# Calculated values of band gap, mean nearest-neighbour distance and interlayer binding energy across sheets that contain gallium

We compute the band gap, mean nearest-neighbour distance and interlayer binding energy of 6 sheets that contain gallium with LDA, using CP2K, and collect the results in the table below.

```
crystal                      form  band gap (eV)  mean nearest-neighbour distance (Å)  binding energy of the two layers (J/m²)
ScGaS3        parallel, S over Ga            0.0                                2.317                                     0.23
Ga2SeS     turned 180°, Se over S            1.8                                2.376                                     0.08
GaInSe2      parallel, Se over Ga            1.0                                2.536                                     0.15
GaSbSe2S     parallel, Se over Se            0.4                                2.607                                     0.24
GaInTe2   turned 180°, Te over In            0.8                                2.659                                     0.16
GaSb      turned 180°, Sb over Ga            0.0                                2.736                                     0.33
```

Averaged over the 3 crystals that contain selenium, the band gap is 1.1 eV. The other crystals give a mean of 0.3 eV. A larger band gap mostly goes with a lower interlayer binding energy in this set. GaSbSe2S and ScGaS3 illustrate a departure: the band gap is 0.4 eV for GaSbSe2S and 0.0 eV for ScGaS3, but the interlayer binding energy of GaSbSe2S (0.24 J/m²) is higher than that of ScGaS3 (0.23 J/m²).